## Surface energy and mean nearest-neighbour distance for a set of films with (11-20) faces

We calculated the surface energy and mean nearest-neighbour distance of 10 films with (11-20) faces with CHGNet 0.3.0+D3(BJ) in the chgnet package and give the results in the table.

| crystal | crystal structure | film | surface energy (J/m²) | mean nearest-neighbour distance (Å) |
|---|---|---|---|---|
| MgZnO2(11-20) | R-3m | 7.6 Å | 1.95 | 2.04 |
| LiCoO2(11-20) | R-3m | 7.1 Å | 1.28 | 1.91 |
| Al2GaAsP2(11-20) | P3m1 | 5.9 Å | 0.75 | 2.35 |
| Ga3AlAs4(11-20) | P3m1 | 8.1 Å | 0.51 | 2.43 |
| Zn2SeS(11-20) | R3m | 4.0 Å | 0.49 | 2.30 |
| CdZnS2(11-20) | P3m1 | 4.0 Å | 0.42 | 2.32 |
| InP(11-20) | wurtzite | 6.2 Å | 0.41 | 2.50 |
| MgZnTe2(11-20) | R3m | 6.6 Å | 0.34 | 2.63 |
| K2BrCl(11-20) | R-3m | 9.2 Å | 0.32 | 3.12 |
| LiAgCl2(11-20) | R3m | 4.0 Å | 0.21 | 2.43 |

In most cases a crystal whose mean nearest-neighbour distance is larger than another's has a surface energy that is lower. This does not hold for Al2GaAsP2(11-20) against Zn2SeS(11-20). With 2.35 Å its mean nearest-neighbour distance is larger than the 2.30 Å of Zn2SeS(11-20), but its surface energy is higher: 0.75 J/m² compared with 0.49 J/m². Of the crystals in the table, K2BrCl(11-20) has the largest mean nearest-neighbour distance, 3.12 Å, and LiCoO2(11-20) the smallest, 1.91 Å.